Mean nearest-neighbour distance and shear modulus in crystals with the zinc-blende structure, calculated values

Below are 6 crystals with the zinc-blende structure. The columns give their mean nearest-neighbour distance and shear modulus. These values come from SCAN calculations in VASP 6.6.1. The mean atomic mass is not a calculated result. It follows from the formula.

| crystal | mean atomic mass (u) | mean nearest-neighbour distance (Å) | shear modulus (GPa) |
|---|---|---|---|
| HgSe | 139.78 | 2.664 | 13.6 |
| InAs | 94.87 | 2.637 | 26.1 |
| GaAs | 72.32 | 2.453 | 38.4 |
| SiSn | 73.40 | 2.606 | 42.1 |
| AlAs | 50.95 | 2.456 | 45.7 |
| SiGe | 50.36 | 2.402 | 63.2 |

The shear modulus mostly falls as the mean atomic mass grows. A few crystals may break this pattern. An exception: SiSn has a mean atomic mass of 73.40 u, above the 72.32 u of GaAs. Its shear modulus, 42.1 GPa, is higher than the 38.4 GPa of GaAs.